The maximum zone-centre phonon frequency without LO shift, longitudinal speed of sound, shear modulus and Debye temperature of 11 crystals of space group Amm2 were calculated with PET-OMat-S in UPET 0.3.1 and are listed below. Some of these crystals exist only on paper, and calculations of this kind do not show which of them can be made.

```json
[
  {"crystal": "TaNb5P6", "max. phonon at Γ, no LO shift (cm⁻¹)": 402.4, "longitudinal speed of sound (km/s)": 6.98, "shear modulus (GPa)": 119, "elastic Debye temperature (K)": 534},
  {"crystal": "WMoSi3Ge", "max. phonon at Γ, no LO shift (cm⁻¹)": 398.4, "longitudinal speed of sound (km/s)": 6.76, "shear modulus (GPa)": 148, "elastic Debye temperature (K)": 564},
  {"crystal": "Ta2MoCN2", "max. phonon at Γ, no LO shift (cm⁻¹)": 734.9, "longitudinal speed of sound (km/s)": 6.59, "shear modulus (GPa)": 163, "elastic Debye temperature (K)": 541},
  {"crystal": "Hf3Ti2NbN6", "max. phonon at Γ, no LO shift (cm⁻¹)": 677.8, "longitudinal speed of sound (km/s)": 6.50, "shear modulus (GPa)": 131, "elastic Debye temperature (K)": 535},
  {"crystal": "Al4SbAsP2", "max. phonon at Γ, no LO shift (cm⁻¹)": 400.4, "longitudinal speed of sound (km/s)": 6.02, "shear modulus (GPa)": 37, "elastic Debye temperature (K)": 392},
  {"crystal": "ZrTiPdSi3", "max. phonon at Γ, no LO shift (cm⁻¹)": 345.0, "longitudinal speed of sound (km/s)": 5.88, "shear modulus (GPa)": 54, "elastic Debye temperature (K)": 408},
  {"crystal": "ZrMoH", "max. phonon at Γ, no LO shift (cm⁻¹)": 1514.9, "longitudinal speed of sound (km/s)": 5.41, "shear modulus (GPa)": 58, "elastic Debye temperature (K)": 384},
  {"crystal": "Co9Ag", "max. phonon at Γ, no LO shift (cm⁻¹)": 257.0, "longitudinal speed of sound (km/s)": 5.35, "shear modulus (GPa)": 76, "elastic Debye temperature (K)": 423},
  {"crystal": "ZrNbZn2", "max. phonon at Γ, no LO shift (cm⁻¹)": 248.2, "longitudinal speed of sound (km/s)": 4.66, "shear modulus (GPa)": 38, "elastic Debye temperature (K)": 290},
  {"crystal": "In4SbAsP2", "max. phonon at Γ, no LO shift (cm⁻¹)": 280.6, "longitudinal speed of sound (km/s)": 4.03, "shear modulus (GPa)": 26, "elastic Debye temperature (K)": 241},
  {"crystal": "Zn3GaNi3Pb", "max. phonon at Γ, no LO shift (cm⁻¹)": 223.5, "longitudinal speed of sound (km/s)": 3.67, "shear modulus (GPa)": 26, "elastic Debye temperature (K)": 232}
]
```

Range of the maximum zone-centre phonon frequency without LO shift: from 223.5 cm⁻¹ for Zn3GaNi3Pb to 1514.9 cm⁻¹ for ZrMoH. The longitudinal speed of sound tends to be higher where the maximum zone-centre phonon frequency without LO shift is higher.

An exception: the maximum zone-centre phonon frequency without LO shift of ZrMoH is higher than that of WMoSi3Ge (1514.9 cm⁻¹ against 398.4 cm⁻¹), but its longitudinal speed of sound is lower (5.41 km/s against 6.76 km/s). For the 3 crystals that contain molybdenum, the maximum zone-centre phonon frequency without LO shift averages 882.7 cm⁻¹. For the remaining crystals it averages 354.4 cm⁻¹.